Minimum direct gap and effective hole mass computed for a set of crystals of space group Cm

This table holds the minimum direct gap and effective hole mass for 8 crystals of space group Cm. None of it is measured: the numbers were computed with optB88-vdW, using SIESTA. The crystal structures were relaxed beforehand with r2SCAN, not with the method used for these values. No calculation is needed for the mean atomic mass: it follows from the chemical formula.

```
crystal        minimum direct gap (eV)  mean atomic mass (u)  hole mass (mₑ)
Ba4Y2ScGaSe10                     1.19                  90.6            0.49
Ba4Y2ScSbSe10                     1.38                  93.5            2.20
Ba4Y2ScAlSe10                     1.80                  88.3            0.49
ZnCdTe2                           0.85                 108.2            0.19
GaSb4As5                          0.83                  93.1            0.38
GaB4As5                           1.07                  48.8            0.25
AlGaIn2S5O                        0.69                  50.3            1.20
Ba4Y2ScInSe10                     1.51                  93.1            0.49
```

The largest effective hole mass belongs to Ba4Y2ScSbSe10, with 2.20 mₑ, and the smallest effective hole mass to ZnCdTe2, with 0.19 mₑ. In this table, the effective hole mass and the minimum direct gap show no clear relation to each other.